For 6 crystals of space group Im-3m I give here the mean nearest-neighbour distance, formation energy, orbital moment of the most magnetic element and density. The values come from my own calculations with PBEsol, run in VASP 6.6.1.

```
crystal    mean nearest-neighbour distance (Å)  formation energy (eV/atom)  orbital moment of the most magnetic element (μB)  density (g/cm³)
Mn3FeIr12                                 2.66                      -0.121                                              0.13             19.5
Ta3NbFe12                                 2.56                      -0.064                                              0.05             11.4
TaNb3Fe12                                 2.56                      -0.039                                              0.04              9.9
Mn12Al3Ga                                 2.54                      -0.003                                              0.01              7.3
Mn12AlGa3                                 2.53                       0.011                                              0.01              8.1
MnGa4                                     2.39                      -0.210                                             -0.01              6.6
```

On the whole, the mean nearest-neighbour distance is larger where the orbital moment of the most magnetic element is higher. I find the largest mean nearest-neighbour distance for Mn3FeIr12 and the smallest for MnGa4, at 2.66 Å and 2.39 Å respectively.